## Table of density and volume per atom for crystals that contain lanthanum

Here we collect the density and volume per atom of 16 crystals that contain lanthanum. The values come from calculations with MACE-MPA-0+D3(BJ), run in MACE 0.3.16. Unlike the other columns, the mean atomic mass is not computed. It is fixed by the formula.

| crystal | structure | mean atomic mass (u) | density (g/cm³) | volume per atom (Å³) |
|---|---|---|---|---|
| LaYGeI2 | R3m | 110.85 | 5.43 | 33.87 |
| KLaHf2O6 | I-42m | 63.10 | 7.72 | 13.58 |
| Ba2LaTaO6 | R-3 | 69.05 | 7.03 | 16.32 |
| KLaZrSnO6 | P-42_1m | 48.39 | 5.88 | 13.66 |
| La2MgMnO6 | R-3 | 45.31 | 6.35 | 11.86 |
| LaScNb2O8 | C2 | 41.47 | 5.49 | 12.55 |
| LaTaPb2O6 | C2/m | 83.03 | 8.90 | 15.49 |
| LaLu5Al2O12 | Cm | 62.99 | 8.24 | 12.69 |
| La2LuYO6 | Pm | 63.77 | 7.20 | 14.70 |
| LaNbPb2O6 | Amm2 | 74.22 | 6.93 | 17.79 |
| LiLaO2 | P4/mmm | 44.46 | 5.79 | 12.76 |
| LaAlO3 | Imma | 42.78 | 6.49 | 10.94 |
| LaAgO2 | P6_3/mmc | 69.69 | 5.91 | 19.60 |
| La2GeI2 | R-3m | 120.85 | 5.56 | 36.10 |
| KLaZrSnO6 | I-4 | 48.39 | 5.87 | 13.69 |
| CaLa2MnO6 | R-3 | 46.88 | 5.93 | 13.14 |

The smallest volume per atom belongs to LaAlO3 (10.94 Å³). The largest belongs to La2GeI2 (36.10 Å³). There is a trend between the volume per atom and the mean atomic mass. Crystals with a larger volume per atom mostly show a higher mean atomic mass. LaAgO2 and LaTaPb2O6 go against this trend. LaAgO2 has the larger volume per atom of the two, 19.60 Å³ against 15.49 Å³. Yet its mean atomic mass is lower: 69.69 u against 83.03 u.

Not all of these crystals may be possible to make. The calculations do not settle this, and some exist only on paper.